Minimum optical phonon frequency, maximum zone-centre phonon frequency without LO shift and mean nearest-neighbour distance across a set of crystals of space group Cmmm

We have now calculated the minimum optical phonon frequency, maximum zone-centre phonon frequency without LO shift and mean nearest-neighbour distance for 14 crystals of space group Cmmm, using AM05 in SIESTA 5.4.2, and the results are collected in the table.

| crystal | min. optical phonon at Γ (cm⁻¹) | max. phonon at Γ, no LO shift (cm⁻¹) | mean nearest-neighbour distance (Å) |
|---|---|---|---|
| TiSiO4 | 76.9 | 853 | 1.83 |
| WGeO4 | 89.7 | 672 | 1.93 |
| ZrGeO4 | 110.7 | 767 | 1.96 |
| TiSnO4 | -130.3 | 754 | 1.98 |
| Ca3ZnF8 | -104.6 | 400 | 2.26 |
| VSnS4 | -71.5 | 358 | 2.39 |
| VSi | -60.1 | 436 | 2.47 |
| TiSi | 158.7 | 374 | 2.62 |
| BaCd2S3 | -35.3 | 291 | 2.64 |
| TiMo | 177.4 | 240 | 2.65 |
| VW3 | 99.1 | 278 | 2.65 |
| Mg3PbSe2S2 | 68.0 | 292 | 2.71 |
| HfSi | 100.9 | 322 | 2.71 |
| WMo | 145.6 | 255 | 2.72 |

At the top end of the mean nearest-neighbour distance column is WMo (2.72 Å), and at the bottom end is TiSiO4 (1.83 Å). Where the maximum zone-centre phonon frequency without LO shift is higher, the mean nearest-neighbour distance is usually smaller. The trend does not hold for Mg3PbSe2S2 compared with TiMo. With 292 cm⁻¹ against 240 cm⁻¹, Mg3PbSe2S2 has the higher maximum zone-centre phonon frequency without LO shift, but its mean nearest-neighbour distance of 2.71 Å is larger than that of TiMo, which is 2.65 Å. BaCd2S3 and HfSi break the tendency too, since HfSi reaches the higher maximum zone-centre phonon frequency without LO shift (322 cm⁻¹ against 291 cm⁻¹) but ends up with the larger mean nearest-neighbour distance (2.71 Å against 2.64 Å). Where the table gives a negative frequency, the frequency is really imaginary, so that structure is not stable in the form shown.